### Computed ionisation energy, electron affinity and minimum direct gap for a set of films that contain gallium

Listed below are 12 films that contain gallium with their ionisation energy, electron affinity and minimum direct gap, calculated in VASP at the HSEsol level. Before these calculations, all structures had been relaxed with r2SCAN.

| crystal | crystal structure | film | ionisation energy (eV) | electron affinity (eV) | minimum direct gap (eV) |
|---|---|---|---|---|---|
| Sc5GaN6(010) | C2/m | 4.7 Å | 3.46 | 3.08 | 0.415 |
| AlGaSbAs(11-20) | R3m | 6.3 Å | 5.40 | 4.73 | 0.826 |
| Al2Ga3SbAs3N3(10-10) | P31m | 5.1 Å | 4.83 | 3.99 | 1.021 |
| GaIn4As5(100) | I-4 | 19.0 Å | 4.97 | 3.79 | 1.187 |
| Ga2In2SbAs3(010) | Cm | 8.4 Å | 5.30 | 3.79 | 1.508 |
| LiGaPb2O6(10-10) | P-31m | 4.7 Å | 7.01 | 5.63 | 1.547 |
| GaIn2SbAs2(100) | Imm2 | 8.6 Å | 5.31 | 3.74 | 1.567 |
| GaIn2AsP2(010) | Cc | 12.3 Å | 5.59 | 3.91 | 1.767 |
| AlGa4P5(11-20) | R3m | 7.7 Å | 5.93 | 4.02 | 2.301 |
| GaCuS2(110) | I-42d | 7.5 Å | 6.21 | 3.58 | 2.626 |
| Ga2AsP(11-20) | R3m | 3.9 Å | 5.90 | 3.48 | 2.667 |
| ScGaO3(001) | Pnma | 10.0 Å | 7.49 | 3.08 | 4.407 |

The ionisation energy ranges from 3.46 eV for Sc5GaN6(010) to 7.49 eV for ScGaO3(001). Across the table, the minimum direct gap mostly increases with the ionisation energy. LiGaPb2O6(10-10) and Ga2AsP(11-20) depart from this tendency. The ionisation energy of LiGaPb2O6(10-10) is higher (7.01 eV against 5.90 eV), but its minimum direct gap is smaller (1.547 eV against 2.667 eV).